The degree of spin polarisation near the Fermi level, maximum atomic spin moment and density of states near the Fermi level given below for 11 crystals of space group P2/m come from calculations with PBE in CP2K. We took structures that had already been relaxed with PBEsol. The column of mean atomic masses is derived from the formulas, not from the calculations.

| crystal | mean atomic mass (u) | degree of spin polarisation (%) | max. spin moment of an atom (μB) | DOS within 0.2 eV of the Fermi level (states/eV per atom) |
|---|---|---|---|---|
| MnFe4Pt5 | 125.4 | 31.84 | 3.80 | 0.7 |
| TiCrAgS4 | 48.0 | 19.79 | 3.02 | 0.1 |
| Fe4Ni5Pt | 71.2 | 50.23 | 2.71 | 0.7 |
| MnCoSb4 | 100.2 | 39.40 | 2.58 | 0.4 |
| Co2PtRh | 104.0 | 60.22 | 2.06 | 1.2 |
| VPtTe4 | 126.1 | 44.33 | 2.06 | 0.6 |
| CaTiCd4Sb4 | 102.5 | 76.53 | 1.83 | 0.4 |
| ZrTi2VN4 | 36.7 | 4.31 | 1.33 | 0.4 |
| MnCrB8 | 19.3 | 28.65 | 0.66 | 0.2 |
| MnFeB8 | 19.7 | 12.14 | 0.64 | 0.2 |
| FeNiP4 | 39.7 | 22.25 | 0.64 | 0.2 |

As a rule, though not in every case, the crystals with a higher mean atomic mass are also those with a higher degree of spin polarisation near the Fermi level. A counterexample is MnFe4Pt5, whose mean atomic mass (125.4 u) is higher than that of Fe4Ni5Pt (71.2 u) but whose degree of spin polarisation near the Fermi level (31.84 %) is lower than the value for Fe4Ni5Pt (50.23 %). The comparison of VPtTe4 and CaTiCd4Sb4 does not fit the tendency either, since VPtTe4 has the higher mean atomic mass, 126.1 u against 102.5 u, while its degree of spin polarisation near the Fermi level is lower, 44.33 % against 76.53 % for CaTiCd4Sb4. At one end of the range sits CaTiCd4Sb4, whose degree of spin polarisation near the Fermi level is 76.53 %, and at the other end sits ZrTi2VN4, with 4.31 %.